The density, density of states near the Fermi level and maximum zone-centre phonon frequency without LO shift of crystals of two elements

Calculations with LDA in CP2K provide the density, density of states near the Fermi level and maximum zone-centre phonon frequency without LO shift of the 12 crystals of two elements gathered in the table below. With LDA, crystal volumes usually come out somewhat too small, which makes the densities slightly too high.

```
crystal             density (g/cm³)  DOS within 0.2 eV of the Fermi level (states/eV per atom)  max. phonon at Γ, no LO shift (cm⁻¹)
ZrN (rock salt)                7.56                                                      0.317                                 515.0
MoP (WC type)                  7.54                                                      0.371                                 421.9
Ni3P (Cu3Au type)              8.61                                                      0.940                                 327.5
GaTe (P6_3/mmc)                5.58                                                      0.017                                 291.6
MnS (rock salt)                4.92                                                      0.575                                 280.1
CoSb (NiAs type)               9.32                                                      0.647                                 274.5
CoSe (NiAs type)               8.34                                                      0.913                                 253.9
GeSn (wurtzite)                5.84                                                      0.027                                 240.4
ZrSb (rock salt)               7.48                                                      0.606                                 208.9
LaCd4 (I4/mmm)                 8.07                                                      0.727                                 181.4
HgSb3 (Cu3Au type)             9.13                                                      0.670                                  74.4
GeAs (rock salt)               6.56                                                      0.334                                  54.9
```

The density of states near the Fermi level and the maximum zone-centre phonon frequency without LO shift of these crystals do not appear to be related in any clear way. Of the crystals listed, ZrN has the highest maximum zone-centre phonon frequency without LO shift, 515.0 cm⁻¹, and GeAs the lowest, at 54.9 cm⁻¹.